Using PBE in GPAW 26.7.0, the minimum direct gaps were calculated for 15 crystals that contain tungsten, and the results are tabulated below. All structures were relaxed with PBE+D3(BJ) before these calculations. The mean atomic mass column follows directly from each formula and was not calculated.

| crystal | structure | mean atomic mass (u) | minimum direct gap (eV) |
|---|---|---|---|
| W4Se7S | Pm | 110 | 1.073 |
| W2Se3S | P-3m1 | 106 | 1.537 |
| W4TeSe7 | P3m1 | 118 | 1.191 |
| W2SeS3 | Cm | 90 | 1.518 |
| WMo3Se4S4 | Pm | 76 | 1.155 |
| WMoTe4 | P-6m2 | 132 | 0.968 |
| Cu2WS4 | I-42m | 63 | 1.719 |
| W3MoTe2Se6 | P3m1 | 115 | 1.117 |
| W2SeS3 | P3m1 | 90 | 1.432 |
| W2SeS3 | Pm | 90 | 1.536 |
| WTeSe | P-6m2 | 130 | 0.707 |
| WTeS | P-3m1 | 114 | 1.518 |
| WSeS | R3m | 98 | 1.809 |
| W2TeS3 | Pmn2_1 | 99 | 1.162 |
| WMoTe4 | C2/m | 132 | 0.906 |

- On the whole, the mean atomic mass falls as the minimum direct gap rises.
- W2Se3S and WMo3Se4S4 run against this: W2Se3S has the larger minimum direct gap (1.537 eV against 1.155 eV), yet its mean atomic mass is higher, 106 u against 76 u.
- Another exception is W4TeSe7. Although it has a larger minimum direct gap than W4Se7S (1.191 eV compared with 1.073 eV), its mean atomic mass of 118 u is higher than the 110 u found for W4Se7S.
- Values of minimum direct gap range from 0.707 eV for WTeSe to 1.809 eV for WSeS.
- Crystals that contain sulfur (10 in the table) average 1.446 eV in minimum direct gap, and the rest 0.978 eV.